**Computed formation energy, density and Poisson's ratio for a set of crystals of three elements**

For 14 crystals of three elements, the formation energy, density and Poisson's ratio were calculated with PET-MAD-S 1.6 in UPET. The values are given below.

```
crystal           formation energy (eV/atom)  density (g/cm³)  Poisson's ratio
Ti2SiC (R-3m)                        −0.8311             4.32             0.21
LiPSe2 (Cc)                          −0.5935             3.71             0.21
BaAlGa (P-6m2)                       −0.4440             4.36             0.23
Sr4H3F5 (P-43m)                      −2.9175             3.84             0.26
ThNCl (P4/nmm)                       −2.4810             7.98             0.27
In2AsP (Pca2_1)                      −0.2422             5.60             0.27
AlIn2Sb3 (I-4m2)                     −0.2371             5.21             0.29
TiCu4Ag (F-43m)                      −0.0617             8.67             0.29
ZrPdSi2 (Pmc2_1)                     −0.5122             6.42             0.32
ZrMoSi2 (R-3m)                       −0.2756             5.82             0.32
Cu3AuSn4 (C2)                        −0.0167             9.05             0.36
HgCdSe2 (P-4m2)                      −0.5098             6.67             0.37
Hf3Pt4Si (Pm)                        −1.0105            15.72             0.39
CuAsF4 (Cmmm)                        −1.6326             4.38             0.41
```

- A higher Poisson's ratio tends to go with a higher density, though not in every case.
- CuAsF4 and TiCu4Ag run against this. CuAsF4 has the higher Poisson's ratio (0.41 against 0.29), but its density, 4.38 g/cm³, is lower than the 8.67 g/cm³ of TiCu4Ag.
- Averaged over the 3 crystals that contain copper, the Poisson's ratio is 0.35. Over the remaining crystals it is 0.29.